The table lists band gap and mean nearest-neighbour distance for 11 crystals that contain nitrogen, calculated with PBE+D3 in SIESTA 5.4.2.

| crystal | structure | band gap (eV) | mean nearest-neighbour distance (Å) |
|---|---|---|---|
| Li2SnN2 | P-3m1 | 1.74 | 2.118 |
| MgSnN2 | P3m1 | 0.00 | 2.075 |
| MgZnNF | P-6m2 | 0.00 | 2.054 |
| GaInN2 | P-4m2 | 0.29 | 2.040 |
| GaInN2 | Pmc2_1 | 0.43 | 2.022 |
| ZnGeN2 | Pna2_1 | 1.78 | 1.923 |
| AlBAsN | P-6m2 | 0.71 | 1.894 |
| Li4HN | I4_1/a | 1.85 | 1.882 |
| AlBPN | P-6m2 | 0.82 | 1.841 |
| LiH2N | P4_2/ncm | 3.56 | 1.312 |
| LiH2N | Fddd | 3.39 | 1.299 |

The table shows a tendency for the band gap to be smaller in crystals whose mean nearest-neighbour distance is larger. An exception is Li2SnN2: its mean nearest-neighbour distance is larger than that of GaInN2 (P-4m2) (2.118 Å against 2.040 Å), but its band gap is larger (1.74 eV against 0.29 eV). Mean band gap: 2.93 eV for the 3 crystals that contain hydrogen, 0.72 eV for the rest.